Here are 12 crystals that contain cobalt. We calculated their maximum atomic spin moments with r2SCAN, using VASP. One thing to know: the crystal structures came from an earlier relaxation with PBEsol. The mean atomic mass is just the formula, worked out. No calculation needed. A caveat. Not all of these crystals may be makeable. This kind of calculation does not say. Some are known only on paper.

| crystal | max. spin moment of an atom (μB) | mean atomic mass (u) |
|---|---|---|
| MnCoO3 (R-3) | 2.744 | 32.37 |
| BeFeCo2 (Heusler) | 2.671 | 45.68 |
| MnCoP (P-62m) | 3.115 | 48.28 |
| FeCo5 (Cm) | 2.739 | 58.42 |
| Co3Ni5 (P2/m) | 1.944 | 58.78 |
| Co2Ru (C2/m) | 1.801 | 72.98 |
| CoCuAg2 (P2/m) | 1.932 | 84.55 |
| CoPd4PtSi3 (Pm) | 1.544 | 84.88 |
| Co2NiPt (Cmmm) | 1.991 | 92.91 |
| TaCo2Ru2Mo (Imm2) | 1.550 | 99.48 |
| CoAgAu2Sn4 (P2/m) | 0.853 | 129.45 |
| CoNiPt4 (P4/nmm) | 2.192 | 149.66 |

The maximum atomic spin moment and the mean atomic mass mostly pull in opposite directions. The crystals with the larger maximum atomic spin moment tend to have the lower mean atomic mass. Here's an exception. The maximum atomic spin moment of CoNiPt4, 2.192 μB, is larger than the 1.801 μB of Co2Ru. Even so, the mean atomic mass of CoNiPt4 is higher: 149.66 u, where Co2Ru has 72.98 u.

Same thing with Co2NiPt and CoCuAg2. Look at maximum atomic spin moment first. Co2NiPt is at 1.991 μB and CoCuAg2 is at 1.932 μB, so Co2NiPt has the larger maximum atomic spin moment. Now mean atomic mass. Co2NiPt is at 92.91 u and CoCuAg2 is at 84.55 u. So the mean atomic mass of Co2NiPt is higher. For the maximum atomic spin moment, the two ends are MnCoP at 3.115 μB and CoAgAu2Sn4 at 0.853 μB.